# The maximum shift of a host atom and outward shift of the neighbours of germanium vacancies

Here we compare 8 germanium vacancies. For each, the table gives the maximum shift of a host atom and outward shift of the neighbours. These were calculated with PBE, using the unnamed plane-wave code.

| crystal | crystal structure | defect | max. shift of a host atom (Å) | mean outward shift of neighbours (Å) |
|---|---|---|---|---|
| SiGe2Sn | Pm | Ge vacancy (site 1 of 6), cell of 23 atoms | 2.4 | -0.55 |
| SiGe6 | C2/m | Ge vacancy (site 2 of 6), cell of 41 atoms | 0.4 | -0.35 |
| Ti9WGe6 | Amm2 | Ge vacancy (site 4 of 4), cell of 31 atoms | 0.3 | -0.11 |
| Ge7Sn | Amm2 | Ge vacancy (site 5 of 5), cell of 31 atoms | 0.3 | -0.08 |
| Ti2SiGe | P2/m | Ge vacancy, cell of 23 atoms | 0.2 | -0.04 |
| SiGe4SnN8 | R3m | Ge vacancy (4-fold site), cell of 27 atoms | 0.2 | 0.14 |
| TlGeI3 | Cmcm | Ge vacancy, cell of 29 atoms | 1.0 | 0.16 |
| CaGe2O5 | P-1 | Ge vacancy (site 3 of 3), cell of 31 atoms | 0.6 | 0.17 |

Compare the outward shift of the neighbours with the maximum shift of a host atom. No clear pattern connects the two in this table.